**Calculated mean nearest-neighbour distance and surface energy of films with (010) faces that contain boron**

We calculated the mean nearest-neighbour distance and surface energy of 10 films with (010) faces that contain boron with PBEsol, using VASP 6.6.1. The results are given in the table.

| crystal | crystal structure | film | mean nearest-neighbour distance (Å) | surface energy (J/m²) |
|---|---|---|---|---|
| Ta3B4(010) | Immm | 4.9 Å | 2.02 | 4.1 |
| FeCoB(010) | Ima2 | 5.0 Å | 1.99 | 3.6 |
| CoB(010) | Pnma | 6.1 Å | 1.92 | 3.5 |
| FeCoB2(010) | Pmc2_1 | 3.9 Å | 1.86 | 3.3 |
| FeNiB2(010) | Pmn2_1 | 5.1 Å | 1.92 | 2.8 |
| B3SbAs2(010) | Imm2 | 10.5 Å | 2.09 | 1.7 |
| AlGa2B3N6(010) | Cm | 4.3 Å | 1.58 | 1.5 |
| AlB3As2P2(010) | Cm | 6.8 Å | 2.02 | 1.0 |
| LiBO2(010) | P2_1/c | 10.9 Å | 1.49 | 0.6 |
| AlInBSb3(010) | Cm | 8.3 Å | 2.42 | 0.5 |

At 4.1 J/m², the surface energy of Ta3B4(010) is the highest in the set. The surface energy of AlInBSb3(010) is the lowest, at 0.5 J/m². The surface energy and the mean nearest-neighbour distance show no clear relation in this table. Crystals that contain aluminium (3 of them) have a mean surface energy of 1.0 J/m², compared with 2.8 J/m² for the others.